This table lists the mean nearest-neighbour distance, ionisation energy, surface energy and band gap of 9 films with (110) faces that contain oxygen. All values were calculated with PBEsol in the unnamed plane-wave code.

```json
[
  {"crystal": "SiGeO4(110)", "crystal structure": "C222_1", "film": "15.0 Å", "mean nearest-neighbour distance (Å)": 1.645, "ionisation energy (eV)": 8.290, "surface energy (J/m²)": 0.950, "band gap (eV)": 4.2},
  {"crystal": "GaPO4(110)", "crystal structure": "C222_1", "film": "9.9 Å", "mean nearest-neighbour distance (Å)": 1.594, "ionisation energy (eV)": 8.118, "surface energy (J/m²)": 0.798, "band gap (eV)": 3.9},
  {"crystal": "SiO2(110)", "crystal structure": "rutile", "film": "8.9 Å", "mean nearest-neighbour distance (Å)": 1.734, "ionisation energy (eV)": 7.740, "surface energy (J/m²)": 1.438, "band gap (eV)": 3.6},
  {"crystal": "SnO2(110)", "crystal structure": "Pbcn", "film": "11.0 Å", "mean nearest-neighbour distance (Å)": 2.022, "ionisation energy (eV)": 7.217, "surface energy (J/m²)": 1.325, "band gap (eV)": 1.2},
  {"crystal": "ZrO2(110)", "crystal structure": "P2_1/c", "film": "7.3 Å", "mean nearest-neighbour distance (Å)": 2.019, "ionisation energy (eV)": 6.057, "surface energy (J/m²)": 1.308, "band gap (eV)": 3.8},
  {"crystal": "Mn2As2O7(110)", "crystal structure": "C2/m", "film": "5.2 Å", "mean nearest-neighbour distance (Å)": 1.765, "ionisation energy (eV)": 5.873, "surface energy (J/m²)": 0.531, "band gap (eV)": 1.2},
  {"crystal": "LaTaO4(110)", "crystal structure": "Cmc2_1", "film": "11.4 Å", "mean nearest-neighbour distance (Å)": 1.985, "ionisation energy (eV)": 5.763, "surface energy (J/m²)": 0.887, "band gap (eV)": 4.0},
  {"crystal": "YTaO4(110)", "crystal structure": "C2/c", "film": "14.2 Å", "mean nearest-neighbour distance (Å)": 1.958, "ionisation energy (eV)": 5.361, "surface energy (J/m²)": 1.135, "band gap (eV)": 3.9},
  {"crystal": "Mg3Zn2O5(110)", "crystal structure": "I4/mmm", "film": "8.5 Å", "mean nearest-neighbour distance (Å)": 2.098, "ionisation energy (eV)": 4.952, "surface energy (J/m²)": 0.895, "band gap (eV)": 2.2}
]
```

Compare the ionisation energy with the mean nearest-neighbour distance. On the whole, a higher ionisation energy comes with a smaller mean nearest-neighbour distance. Compare SnO2(110) with YTaO4(110). The ionisation energy is 7.217 eV for SnO2(110) and 5.361 eV for YTaO4(110). By the tendency, you would expect the opposite of what we find: the mean nearest-neighbour distance of SnO2(110) is larger, 2.022 Å against 1.958 Å. The highest ionisation energy belongs to SiGeO4(110) (8.290 eV). The lowest ionisation energy belongs to Mg3Zn2O5(110) (4.952 eV).